**Calculated distance to the site's neighbours and change in volume per atom for point defects in crystals that contain gallium**

Using GPAW 26.7.0 with PBE, the distance to the site's neighbours and change in volume per atom were calculated for 12 point defects in crystals that contain gallium. The table shows the results.

| crystal | crystal structure | defect | mean distance to neighbours (Å) | change in volume (%) |
|---|---|---|---|---|
| SrGa2 | P6/mmm | Ba-doped, cell of 24 atoms | 3.5366 | 1.6 |
| Ga | Cmce | 3.12% Pb, +2.4% biaxial strain in the (100) plane | 2.9957 | 2.7 |
| GaSb | zinc blende | 25% Ge | 2.7540 | 2.8 |
| GaAu | Pnma | 12.5% Si | 2.7490 | −0.6 |
| GaAs | zinc blende | Te-doped, cell of 32 atoms | 2.7369 | 2.8 |
| Ga3AlAs4 | P3m1 | Hg-doped, cell of 32 atoms | 2.6286 | 1.3 |
| Al3Ga3SbAs5 | P3m1 | 11.1% Ge | 2.6037 | 0.6 |
| Al3Ga3Fe2 | P2/m | Li-doped, cell of 32 atoms | 2.5709 | −0.4 |
| AlGaBiSb | P3m1 | 11.1% Si, +0.75% biaxial strain in the (0001) plane | 2.4892 | −1.0 |
| AlGa5As6 | C222 | Fe-doped, cell of 24 atoms | 2.4267 | −0.6 |
| AlGa2As3 | I-4m2 | Ni-doped, cell of 30 atoms | 2.3585 | −1.1 |
| GaBAs2 | P-4m2 | C-doped, cell of 32 atoms | 2.1735 | 0.3 |

A larger distance to the site's neighbours mostly goes with a larger change in volume per atom in this table. Against this tendency, GaAu with 12.5% Si has a larger distance to the site's neighbours than Al3Ga3SbAs5 with 11.1% Ge (2.7490 Å against 2.6037 Å) and still a smaller change in volume per atom (−0.6 % against 0.6 %). Splitting the table, the 6 crystals that contain aluminium give a mean change in volume per atom of −0.2 % and the remaining ones 1.6 %.